**Mean nearest-neighbour distance and density across crystals that contain germanium**

The mean nearest-neighbour distance and density in this table come from r2SCAN calculations in VASP 6.6.1 and cover 9 crystals that contain germanium. The mean atomic mass column comes from the chemical formula alone.

| crystal | mean atomic mass (u) | mean nearest-neighbour distance (Å) | density (g/cm³) |
|---|---|---|---|
| Si7Ge (P3m1) | 34 | 2.36 | 2.74 |
| Si14GeSn (P-4m2) | 37 | 2.37 | 2.88 |
| Ti2AlSi2Ge (C2) | 42 | 2.58 | 4.63 |
| Ca4SiGe7 (R3m) | 58 | 2.70 | 4.07 |
| SiGe3 (Cmcm) | 61 | 2.40 | 4.63 |
| Ge8TeSe7 (C2/m) | 79 | 2.81 | 5.77 |
| Sc2GeTe2Se2 (I-4m2) | 82 | 2.78 | 5.21 |
| SiGe3Pb2 (Cm) | 110 | 2.51 | 6.58 |
| Hf5Ge3 (P6_3/mcm) | 139 | 2.73 | 12.22 |

Mean nearest-neighbour distance ranges from 2.36 Å for Si7Ge up to 2.81 Å for Ge8TeSe7. Sorting by mean nearest-neighbour distance puts the crystals roughly, but not exactly, in order of rising density. One exception is Ca4SiGe7: its mean nearest-neighbour distance is larger than that of SiGe3Pb2 (2.70 Å against 2.51 Å), yet its density is lower (4.07 g/cm³ against 6.58 g/cm³).